This table collects the calculated volume per atom, lattice parameter b, formation energy and density of 8 crystals of space group Fddd that contain silicon. All values come from MACE-MPA-0 calculations carried out in MACE 0.3.16.

| crystal | volume per atom (Å³) | b (Å) | formation energy (eV/atom) | density (g/cm³) |
|---|---|---|---|---|
| WSi2 | 13.426 | 8.028 | -0.27 | 9.89 |
| MoSi2 | 13.493 | 8.094 | -0.45 | 6.24 |
| TaSi2 | 14.515 | 8.267 | -0.47 | 9.04 |
| HfSi2 | 16.130 | 8.568 | -0.47 | 8.05 |
| ZrSi2 | 16.317 | 8.554 | -0.53 | 5.00 |
| NbSi2 | 14.766 | 8.317 | -0.55 | 5.59 |
| TiSi2 | 13.995 | 8.184 | -0.56 | 4.11 |
| SiO2 | 14.015 | 9.511 | -2.96 | 2.37 |

On the whole, a larger volume per atom goes with a larger lattice parameter b. One departure from the tendency involves ZrSi2 and SiO2. Although ZrSi2 has the larger volume per atom of the two, at 16.317 Å³ against 14.015 Å³, its lattice parameter b of 8.554 Å is smaller than the 9.511 Å of SiO2.